# Computed volume per atom, net spin moment per atom and formation energy of selected crystals of space group P4/mmm

Listed below are the calculated volume per atom, net spin moment per atom and formation energy of 14 crystals of space group P4/mmm. The calculations were done with PBEsol in VASP.

```
crystal     volume per atom (Å³)  net moment per atom (μB)  formation energy (eV/atom)
Gd2TiAlO6                 10.870                      1.30                       -3.26
La3Al2FeO9                10.804                      0.16                       -3.12
MgCrO2                    10.017                      0.52                       -1.79
KGdCo2O6                  10.480                      1.11                       -1.68
AlRuBi2O6                 11.376                      0.08                       -1.47
NbCo2Pt                   12.847                      0.18                       -0.40
Ni6PtSn                   12.032                      0.23                       -0.14
Fe2PtIr                   13.034                      0.00                       -0.12
FeNi2Pd                   11.791                      1.15                       -0.05
Fe2CoPd5                  13.460                      1.22                       -0.04
ZnFe2Ni                   11.393                      1.35                       -0.02
Fe5Co3Ni2                 10.998                      2.00                        0.02
V2FeAu                    13.378                      0.17                        0.02
Sr2CoAg                   25.278                      0.17                        0.26
```

Among the crystals in the table, Sr2CoAg has the largest volume per atom (25.278 Å³) and MgCrO2 has the smallest volume per atom (10.017 Å³). In most cases, a larger volume per atom goes together with a higher formation energy.

A comparison of NbCo2Pt with Fe5Co3Ni2 runs against this tendency: NbCo2Pt has a larger volume per atom (12.847 Å³ against 10.998 Å³), and yet its formation energy, -0.40 eV/atom, is lower than the 0.02 eV/atom of Fe5Co3Ni2. The volume per atom hardly distinguishes AlRuBi2O6 (11.376 Å³) from ZnFe2Ni (11.393 Å³), but the formation energy does: -1.47 eV/atom against -0.02 eV/atom.